This section reports the elastic constant C12, lattice parameter a and elastic constant C11 of 7 crystals with the Heusler structure that contain palladium. The values were calculated with VASP 6.6.1, using LDA.

| crystal | C12 (GPa) | a (Å) | C11 (GPa) |
|---|---|---|---|
| Li2AgPd | 76.1 | 5.916 | 85.57 |
| Li2AuPd | 88.2 | 5.881 | 109.91 |
| LiPd2Sn | 136.2 | 6.199 | 143.13 |
| Al2AuPd | 158.4 | 6.160 | 186.83 |
| Mn2AuPd | 162.8 | 6.139 | 161.69 |
| AgAuPd2 | 188.2 | 6.255 | 191.36 |
| Ni2PdSn | 203.8 | 5.958 | 196.83 |

Of the crystals listed, Ni2PdSn has the highest elastic constant C11, 196.83 GPa, and Li2AgPd has the lowest elastic constant C11, 85.57 GPa. A broad positive relation between elastic constant C12 and elastic constant C11 is observed: a higher elastic constant C12 mostly goes with a higher elastic constant C11. This does not hold for Mn2AuPd compared with Al2AuPd. With a higher elastic constant C12, 162.8 GPa versus 158.4 GPa, Mn2AuPd nonetheless has a lower elastic constant C11, 161.69 GPa versus 186.83 GPa. Separating the 3 crystals that contain lithium from the others gives mean elastic constants C11 of 112.87 GPa and 184.18 GPa, respectively.